The table lists density of states near the Fermi level and maximum atomic spin moment for 7 point defects in crystals that contain iridium. All values were calculated with LDA in SIESTA. Relaxation of the structures was done earlier with PBEsol, not with the method used here.

```json
[
  {"crystal": "CaIrO3", "crystal structure": "Cmcm", "defect": "B interstitial, cell of 31 atoms", "DOS within 0.4 eV of the Fermi level (states/eV per atom)": 0.41, "max. spin moment of an atom (μB)": 0.000},
  {"crystal": "NbVIr2O8", "crystal structure": "Pmmm", "defect": "Cl-doped, cell of 24 atoms", "DOS within 0.4 eV of the Fermi level (states/eV per atom)": 0.45, "max. spin moment of an atom (μB)": 0.749},
  {"crystal": "Al4Co2NiIr", "crystal structure": "P4/mmm", "defect": "Zn-doped, cell of 32 atoms", "DOS within 0.4 eV of the Fermi level (states/eV per atom)": 0.46, "max. spin moment of an atom (μB)": 0.002},
  {"crystal": "IrO2", "crystal structure": "P4_2/mnm", "defect": "Fe-doped, cell of 24 atoms", "DOS within 0.4 eV of the Fermi level (states/eV per atom)": 0.50, "max. spin moment of an atom (μB)": 0.890},
  {"crystal": "Co2Ir", "crystal structure": "P-3m1", "defect": "25% Ni, −0.8% biaxial strain in the (0001) plane", "DOS within 0.4 eV of the Fermi level (states/eV per atom)": 1.20, "max. spin moment of an atom (μB)": 1.606},
  {"crystal": "Co5Ir5Ru2", "crystal structure": "P3m1", "defect": "20% Pt", "DOS within 0.4 eV of the Fermi level (states/eV per atom)": 1.22, "max. spin moment of an atom (μB)": 1.671},
  {"crystal": "Co3Ir2", "crystal structure": "P-6m2", "defect": "25% Ni", "DOS within 0.4 eV of the Fermi level (states/eV per atom)": 1.32, "max. spin moment of an atom (μB)": 1.592}
]
```

Co5Ir5Ru2 with 20% Pt has the largest maximum atomic spin moment in the table, at 1.671 μB. The B interstitial in CaIrO3 has the smallest, at 0.000 μB. Where the density of states near the Fermi level is higher, the maximum atomic spin moment is mostly larger too.

An exception: Zn-doped Al4Co2NiIr has a higher density of states near the Fermi level than Cl-doped NbVIr2O8 (0.46 states/eV per atom against 0.45 states/eV per atom), yet its maximum atomic spin moment of 0.002 μB is smaller than the 0.749 μB of Cl-doped NbVIr2O8. Splitting the table, the 3 crystals that contain oxygen average 0.546 μB in maximum atomic spin moment. The others average 1.218 μB.